Computed formation energy, elastic constant C11 and bulk modulus for a set of crystals of space group P-3m1 that contain carbon

For 10 crystals of space group P-3m1 that contain carbon, the formation energy, elastic constant C11 and bulk modulus listed here were calculated with PET-OMAD-S, using UPET 0.3.1.

```
crystal   formation energy (eV/atom)  C11 (GPa)  bulk modulus (GPa)
Ta5VC6                       -0.6476     509.88                 301
ZrTa5C6                      -0.7569     496.41                 290
TaNbC2                       -0.3466     468.65                 286
Zr2VC3                       -0.7408     463.13                 244
Hf3CN2                       -1.6885     462.55                 252
Zr2NbC2N                     -1.2420     430.01                 242
NbGaC2                        0.3144     291.57                 173
HfTaAlC                      -0.6526     276.42                 153
BaAl2C2                       0.0137     200.69                 104
MgTl2C2                       1.2601     133.28                  62
```

At the top of the range in elastic constant C11 stands Ta5VC6 with 509.88 GPa, while MgTl2C2, with 133.28 GPa, sits at the bottom. In general, a higher elastic constant C11 goes together with a higher bulk modulus, though not in every case.

One exception is Zr2VC3: its elastic constant C11 is higher than that of Hf3CN2 (463.13 GPa against 462.55 GPa), yet its bulk modulus, 244 GPa, is lower than that of Hf3CN2, 252 GPa. On average, the elastic constant C11 is 463.18 GPa for the 3 crystals that contain zirconium, against 334.72 GPa for the rest.